Calculations with PET-OMat-S in UPET 0.3.1 give the volume per atom, Young's modulus, Poisson's ratio and transverse speed of sound shown here. The set holds 9 crystals that contain ruthenium.

```
crystal      structure  volume per atom (Å³)  Young's modulus (GPa)  Poisson's ratio  transverse speed of sound (km/s)
YIn2Ru3         P6/mmm                 19.52                  101.8             0.37                             2.054
Ru3Te5Se            Cm                 23.38                  116.7             0.29                             2.374
LuRu         CsCl type                 18.45                  118.9             0.34                             1.890
TiNiRuSi2        I-4m2                 14.08                  161.5             0.35                             3.106
RuGe         CsCl type                 13.98                  179.9             0.35                             2.542
TiNbRu2         P4/mmm                 15.32                  216.6             0.33                             2.949
Ce2Pt3Ru3B4     P6/mmm                 13.89                  221.0             0.32                             2.632
CoNiRhRu            Pm                 12.61                  271.6             0.29                             3.148
NiRu2Mo          P-6m2                 13.65                  272.9             0.31                             3.095
```

Of all the crystals here, CoNiRhRu has the highest transverse speed of sound. Its value is 3.148 km/s. The lowest transverse speed of sound is that of LuRu, 1.890 km/s. As a rule, a higher transverse speed of sound goes with a smaller volume per atom. Some crystals may not follow it. Not every crystal fits. Ru3Te5Se has a higher transverse speed of sound than LuRu (2.374 km/s against 1.890 km/s), but a larger volume per atom (23.38 Å³ against 18.45 Å³). Another case goes against the trend. Compare TiNiRuSi2 with Ce2Pt3Ru3B4. For transverse speed of sound, TiNiRuSi2 leads with 3.106 km/s, while Ce2Pt3Ru3B4 has 2.632 km/s. For volume per atom, the order does not follow: TiNiRuSi2 has 14.08 Å³, Ce2Pt3Ru3B4 has 13.89 Å³, so the value for TiNiRuSi2 is larger. Of the crystals listed, 3 contain nickel. On average their transverse speed of sound is 3.116 km/s, against 2.407 km/s for the rest.